# Formation energy, minimum direct gap and density for a set of crystals that contain hafnium

Listed are 8 crystals that contain hafnium together with their formation energy, minimum direct gap and density. The values were calculated in SIESTA with WC. The mean atomic mass is included for reference. It is derived from the composition, not calculated.

| crystal | structure | formation energy (eV/atom) | mean atomic mass (u) | minimum direct gap (eV) | density (g/cm³) |
|---|---|---|---|---|---|
| HfO2 | P4_2/nmc | -3.78 | 70.2 | 4.632 | 10.7 |
| ZrHf2SiO8 | Pm | -3.41 | 50.4 | 2.617 | 7.4 |
| BaHf2PbO6 | P4/mmm | -3.22 | 79.8 | 3.506 | 9.4 |
| SrZrHfPbO6 | F-43m | -3.06 | 66.1 | 3.068 | 7.8 |
| HfSiO4 | I-4m2 | -3.03 | 45.1 | 4.006 | 6.6 |
| Hf2SiSnO8 | Pm | -2.95 | 52.6 | 2.518 | 7.8 |
| HfSi2SnO8 | I-4m2 | -2.76 | 40.1 | 2.493 | 6.1 |
| KYHf2S6 | Amm2 | -1.65 | 67.7 | 1.217 | 4.7 |

For most pairs of crystals in the table, the one with the higher formation energy has the lower density. An exception is SrZrHfPbO6 compared with ZrHf2SiO8: its formation energy is higher, -3.06 eV/atom against -3.41 eV/atom, yet its density, 7.8 g/cm³, is higher than the 7.4 g/cm³ of ZrHf2SiO8. The highest density in the table belongs to HfO2 (10.7 g/cm³), the lowest to KYHf2S6 (4.7 g/cm³).